## Calculated elastic constant C12, elastic constant C44, Young's modulus and lattice parameter a for crystals of the Cu3Au type

This table gives calculated elastic constant C12, elastic constant C44, Young's modulus and lattice parameter a of 12 crystals of the Cu3Au type. The calculations were done with r2SCAN+rVV10 in VASP.

| crystal | C12 (GPa) | C44 (GPa) | Young's modulus (GPa) | a (Å) |
|---|---|---|---|---|
| Ni3Si | 185.5 | 152.7 | 310 | 3.459 |
| TiNi3 | 164.4 | 134.5 | 282 | 3.566 |
| Ru3W | 261.4 | 250.8 | 475 | 3.831 |
| TaRu3 | 246.7 | 188.4 | 365 | 3.870 |
| MnPt3 | 190.5 | 126.9 | 266 | 3.902 |
| HfRh3 | 188.1 | 168.1 | 336 | 3.905 |
| NbIr3 | 233.0 | 265.3 | 547 | 3.906 |
| ScPd3 | 138.6 | 93.5 | 181 | 3.966 |
| CdPt3 | 195.0 | 81.9 | 167 | 3.999 |
| HgPd3 | 155.1 | 60.5 | 102 | 4.002 |
| Ag3Hg | 93.3 | 39.9 | 73 | 4.163 |
| ZrIn3 | 74.5 | 27.1 | 60 | 4.458 |

For most crystals, the higher the Young's modulus, the higher the elastic constant C12. The trend does not always hold. Ni3Si has a higher Young's modulus than CdPt3 (310 GPa against 167 GPa), yet its elastic constant C12 is lower: 185.5 GPa compared with 195.0 GPa. No crystal in the table exceeds the elastic constant C12 of Ru3W, 261.4 GPa, and none falls below that of ZrIn3, 74.5 GPa.